A table of minimum direct gap and effective electron mass for crystals of space group Pmm2

The table lists the minimum direct gap and effective electron mass of 10 crystals of space group Pmm2, calculated with vdW-DF-cx in SIESTA 5.4.2. The column for mean atomic mass follows from the formula of each crystal and does not depend on the calculations.

| crystal | minimum direct gap (eV) | mean atomic mass (u) | electron mass (mₑ) |
|---|---|---|---|
| Al3B5N8 | 2.96 | 15.4 | 0.9 |
| Ca3ZnO4 | 2.21 | 31.2 | 0.4 |
| TiZnCl2O2 | 2.09 | 36.0 | 1.0 |
| BaSrTi2O6 | 2.13 | 41.7 | 0.6 |
| TiCdCl2O2 | 2.12 | 43.9 | 1.0 |
| TiHgCl2O2 | 2.03 | 58.6 | 0.8 |
| Zn4TeSe2S | 1.22 | 72.4 | 0.1 |
| TaPb2SbO6 | 0.99 | 81.3 | 0.5 |
| TaPb2BiO6 | 1.53 | 90.0 | 0.5 |
| CdHgPBr | 1.05 | 106.0 | 0.1 |

Al3B5N8 has the largest minimum direct gap in the table, 2.96 eV, and TaPb2SbO6 has the smallest, 0.99 eV. The mean atomic mass and the minimum direct gap tend to move in opposite directions: a higher mean atomic mass usually goes with a smaller minimum direct gap. An exception is BaSrTi2O6, whose mean atomic mass of 41.7 u is higher than that of TiZnCl2O2 (36.0 u), while its minimum direct gap, 2.13 eV, is larger than that of TiZnCl2O2, 2.09 eV. The series TiZnCl2O2 2.09 eV, TiCdCl2O2 2.12 eV, TiHgCl2O2 2.03 eV differs in only one element, taken further down the same group each time, but the minimum direct gap does not follow a single direction.